Here we have 13 films that contain zinc, and for each one the table lists the electron affinity and band gap, all calculated with HSE06@PBE in GPAW. These calculations start from structures relaxed earlier with another method, namely PBE.

```
crystal           crystal structure                   film  electron affinity (eV)  band gap (eV)
ZnCdO2(010)                  Pmc2_1                 18.2 Å                    5.40          1.474
ZnCdHgTe3(010)                   Cm                  9.2 Å                    3.82          1.785
Zn3CdHg2Se6(010)                 Cm                  6.3 Å                    4.19          2.061
ZnCdHg2S4(010)                   Cm                  8.2 Å                    4.44          2.072
Mg2ZnCdO4(010)                 Amm2                 16.0 Å                    4.52          2.518
Zn2CdSe3(11-20)                P3m1                  6.2 Å                    3.80          2.560
ZnCdTe2(11-20)                 P3m1                  6.7 Å                    3.36          2.582
MgZnCdO3(11-20)                P3m1                  6.7 Å                    4.13          2.760
Zn6Cd2S7O(11-20)                  –  8 Å, O at the surface                    3.78          3.071
MgZnO2(11-20)                 P-6m2                  3.5 Å                    3.18          3.099
MgZnSe2(11-20)                  R3m                  8.3 Å                    3.51          3.131
ZnS(10-10)                 wurtzite                 13.3 Å                    3.53          3.306
MgZnSeS(11-20)                 P3m1                  8.1 Å                    3.32          3.558
```

Of all the crystals here, MgZnSeS(11-20) gives the largest band gap, 3.558 eV, and ZnCdO2(010) the smallest band gap, 1.474 eV. There's a trend here: go to a larger band gap and the electron affinity tends to be smaller. Not every pair fits. With 2.518 eV, Mg2ZnCdO4(010) has a larger band gap than ZnCdHgTe3(010) (1.785 eV), and still its electron affinity of 4.52 eV is larger than that of ZnCdHgTe3(010), 3.82 eV. If you put MgZnCdO3(11-20) next to Zn2CdSe3(11-20), you see the tendency fail again. The band gap of MgZnCdO3(11-20) is larger (2.760 eV against 2.560 eV), but its electron affinity (4.13 eV) is larger than that of Zn2CdSe3(11-20) (3.80 eV).